The table lists the minimum optical phonon frequency and elastic constant C12 of 15 crystals of space group P-3m1, calculated at the SevenNet-0 level with SevenNet.

```
crystal     min. optical phonon at Γ (cm⁻¹)  C12 (GPa)
Ca2PbH6                                  56      35.58
Ag3Br2F                                  17      47.90
Ca6SeSO4                                 64      55.03
MgCu2SiO4                               -62      63.40
ZnPtSi2                                 -56      71.64
CdCu2SiO4                               -40     101.35
ScAl2InO6                               107     142.32
Cu3Pt2                                   75     143.45
Co2RuSi6                                 73     152.09
K2CoNiO4                                 51     160.11
HfNbIn2Si2                              -39     165.42
Ti2InN3                                 113     173.07
Nb4BCO2                                  21     239.10
Co2Rh                                    56     258.19
Ti2CrWN4                                -80     386.49
```

A comparison of the minimum optical phonon frequency with the elastic constant C12 yields no discernible pattern across this set. The highest elastic constant C12 in the table, 386.49 GPa, belongs to Ti2CrWN4, and the lowest, 35.58 GPa, to Ca2PbH6. Imaginary phonon frequencies are listed in the table as negative values. A structure that exhibits them cannot be regarded as stable in its present form.